**Computed density and volume per atom for crystals that contain beryllium**

We calculate density and volume per atom for 16 crystals that contain beryllium with PBE, running VASP, and list the results below. We take the mean atomic mass from the formula, not from the calculations.

| crystal | density (g/cm³) | mean atomic mass (u) | volume per atom (Å³) |
|---|---|---|---|
| Be2Te (R3m) | 4.81 | 48.54 | 16.77 |
| ZnBe3Se4 (P-43m) | 4.41 | 51.04 | 19.20 |
| BeAl3 (P-6m2) | 2.54 | 22.49 | 14.69 |
| MgBe3S4 (P-43m) | 2.26 | 22.45 | 16.50 |
| Be2Os (Pnnm) | 7.84 | 69.42 | 14.71 |
| Be2Te (CdI2 type) | 5.03 | 48.54 | 16.03 |
| Ba2Be (P4/nmm) | 3.90 | 94.56 | 40.30 |
| Be2CdS3 (P4/mmm) | 3.40 | 37.77 | 18.45 |
| BeSe4 (P-3m1) | 5.62 | 64.98 | 19.20 |
| ZrTa3Be (P4mm) | 11.49 | 128.62 | 18.58 |
| BeAl2 (P6/mmm) | 2.42 | 20.99 | 14.40 |
| Be3CdF (P4/mmm) | 3.80 | 31.69 | 13.86 |
| ZnBeSe (P1) | 3.70 | 51.12 | 22.95 |
| HfBeC2N (Pc) | 7.62 | 45.11 | 9.83 |
| BeTe6 (P-4m2) | 5.86 | 110.66 | 31.36 |
| Be2S (R-3m) | 1.98 | 16.69 | 14.00 |

Among these crystals, Ba2Be shows the largest volume per atom (40.30 Å³), while HfBeC2N shows the smallest (9.83 Å³). We see a general tendency for a larger volume per atom to go with a higher mean atomic mass. Compare MgBe3S4 with HfBeC2N: the volume per atom of MgBe3S4 is larger (16.50 Å³ against 9.83 Å³), and still its mean atomic mass is lower, at 22.45 u against 45.11 u. Likewise, the comparison of Be2CdS3 with Be2Os runs against the tendency. Be2CdS3 has the larger volume per atom, 18.45 Å³ compared with 14.71 Å³, but its mean atomic mass of 37.77 u is lower than the 69.42 u we compute for Be2Os. A close match in volume per atom (14.69 Å³ for BeAl3, 14.71 Å³ for Be2Os) goes with a clear difference in mean atomic mass (22.49 u against 69.42 u).